# Values of density of states near the Fermi level, outward shift of the neighbours, defect formation energy and maximum shift of a host atom for hafnium vacancies

This table covers 9 hafnium vacancies. For each crystal it gives density of states near the Fermi level, outward shift of the neighbours, defect formation energy and maximum shift of a host atom, as calculated with r2SCAN in VASP.

```
crystal	crystal structure	defect	DOS within 0.4 eV of the Fermi level (states/eV per atom)	mean outward shift of neighbours (Å)	defect formation energy (eV)	max. shift of a host atom (Å)
Hf3TiC2N2	R3m	Hf vacancy (site 3 of 3), cell of 31 atoms	0.17	0.10	5.15	0.11
HfV2	cubic Laves	Hf vacancy, cell of 23 atoms	1.38	0.11	3.13	0.19
Hf2Ti4C3N3	Cm	Hf vacancy (next to 2 C and 4 N), cell of 35 atoms	0.23	0.08	4.99	0.14
HfTi3C2N2	Pmmm	Hf vacancy, cell of 31 atoms	0.25	0.04	6.76	0.09
HfTi2CN2	P3m1	Hf vacancy, cell of 23 atoms	0.25	0.08	4.92	0.11
HfCu2P2	P-3m1	Hf vacancy, cell of 29 atoms	0.31	-0.02	4.43	0.05
Hf3Si2	P4/mbm	Hf vacancy (6-fold site), cell of 29 atoms	0.61	-0.03	4.10	0.05
SrHfB2C2	P-3m1	Hf vacancy, cell of 23 atoms	0.18	-0.05	1.39	0.07
Hf2CN	P2/m	Hf vacancy (site 4 of 4), cell of 23 atoms	0.14	0.09	6.00	0.12
```

In most pairs of crystals, the one with the larger maximum shift of a host atom also has the larger outward shift of the neighbours. One exception is the Hf vacancy in Hf2Ti4C3N3. Its maximum shift of a host atom of 0.14 Å exceeds the 0.11 Å of the Hf vacancy in Hf3TiC2N2. Its outward shift of the neighbours, 0.08 Å, is nevertheless smaller than the 0.10 Å of the Hf vacancy in Hf3TiC2N2.